Calculated here with SevenNet-l3i5+D3(BJ) in SevenNet 0.13.0: change in volume per atom and distance to the site's neighbours of 7 bismuth-doped crystals that contain sulfur, one row per crystal.

```
crystal     crystal structure                                                                defect  change in volume (%)  mean distance to neighbours (Å)
Sn2SeS3                  R-3m                                            Bi-doped, cell of 24 atoms                 1.815                           3.0534
WMoTe2S2                 P3m1                                            Bi-doped, cell of 24 atoms                 1.664                           2.9730
Sn2Se3S                  P3m1                                            Bi-doped, cell of 24 atoms                 1.084                           2.8960
Al2Ga2Se3S               P3m1                                            Bi-doped, cell of 48 atoms                 0.784                           2.7050
Mo4Te4Se3S               P3m1                                            Bi-doped, cell of 36 atoms                 0.700                           2.8870
Al4TeSe2S                P3m1                                            Bi-doped, cell of 32 atoms                -0.175                           2.7284
GeSnSe3S                 P3m1  Bi-doped, −1.6% biaxial strain in the (0001) plane, cell of 24 atoms                -0.424                           2.7341
```

Crystals with a larger change in volume per atom tend to have a larger distance to the site's neighbours as well, though not in every case. Compared with Bi-doped GeSnSe3S, Bi-doped Al2Ga2Se3S has a larger change in volume per atom, 0.784 % against -0.424 %, and nevertheless a smaller distance to the site's neighbours, 2.7050 Å against 2.7341 Å. Bi-doped Sn2SeS3 has the largest distance to the site's neighbours of the set, 3.0534 Å, while the smallest distance to the site's neighbours is that of Bi-doped Al2Ga2Se3S, 2.7050 Å.